### Table of electron affinity, minimum direct gap and ionisation energy for films that contain oxygen

For 11 films that contain oxygen, we calculated the electron affinity, minimum direct gap and ionisation energy with PBE in GPAW, and the results are listed in the table.

| crystal | crystal structure | film | electron affinity (eV) | minimum direct gap (eV) | ionisation energy (eV) |
|---|---|---|---|---|---|
| La2WO6(11-20) | R-3 | 6.4 Å | 2.55 | 3.225 | 5.8 |
| La2S2O(010) | Pnma | 6.1 Å | 2.69 | 2.145 | 4.8 |
| Zr2TiO6(010) | – | 8 Å, Ti at the surface | 2.73 | 2.318 | 5.1 |
| MgSiO3(100) | C2/m | 6.3 Å | 2.87 | 4.979 | 7.7 |
| YTaO4(010) | C2/c | 16.6 Å | 3.54 | 3.580 | 7.1 |
| Ti2Ge3O10(001) | – | 7 Å, Ti at the surface | 3.86 | 1.678 | 5.4 |
| ZrO2(100) | – | 7 Å, O at the surface | 3.92 | 3.625 | 7.4 |
| Cu2O(111) | Pn-3m | 7.5 Å | 4.33 | 0.537 | 4.9 |
| GaPO4(100) | I-4 | 10.0 Å | 4.89 | 3.161 | 8.0 |
| CdO(110) | zinc blende | 9.1 Å | 5.09 | 0.549 | 5.6 |
| BiSbO4(010) | Cmmm | 3.7 Å | 5.54 | 0.692 | 6.2 |

On the whole, minimum direct gap and ionisation energy move in the same direction here. Crystals with a larger minimum direct gap mostly show a higher ionisation energy. La2S2O(010) and CdO(110) run against this: La2S2O(010) has the larger minimum direct gap (2.145 eV against 0.549 eV), yet its ionisation energy is lower (4.8 eV against 5.6 eV).